Calculated density, electronic permittivity and mean nearest-neighbour distance for crystals of space group P4/mbm

For 14 crystals of space group P4/mbm, density, electronic permittivity and mean nearest-neighbour distance were calculated with PBE in VASP, and the table gives the results.

| crystal | density (g/cm³) | electronic relative permittivity | mean nearest-neighbour distance (Å) |
|---|---|---|---|
| Li2HCl | 1.495 | 3.3 | 2.2015 |
| Na2HCl | 1.808 | 2.8 | 2.5041 |
| K3TiF7 | 2.646 | 2.2 | 2.2117 |
| KSrBr3 | 3.045 | 2.7 | 3.1293 |
| RbScF4 | 3.201 | 2.2 | 2.2048 |
| RbAlF4 | 3.587 | 2.0 | 2.0083 |
| RbBF4 | 3.724 | 2.3 | 1.8222 |
| RbTlF4 | 4.974 | 2.5 | 2.3481 |
| Sr2TiSnO6 | 5.608 | 5.2 | 2.1280 |
| Sr2ZrSnO6 | 5.712 | 4.5 | 2.1928 |
| LiTaO3 | 6.745 | 5.4 | 2.0674 |
| NaTaO3 | 6.817 | 5.3 | 2.1061 |
| Sr2HfSnO6 | 6.825 | 4.3 | 2.1864 |
| TaAgO3 | 8.945 | 6.9 | 2.1179 |

Where the electronic permittivity is higher, the density is mostly higher too. Li2HCl and RbAlF4 go against this tendency. The electronic permittivity of Li2HCl is 3.3 and that of RbAlF4 is 2.0, but the density of Li2HCl, 1.495 g/cm³, is lower than that of RbAlF4, 3.587 g/cm³. Density ranges from 1.495 g/cm³ for Li2HCl to 8.945 g/cm³ for TaAgO3.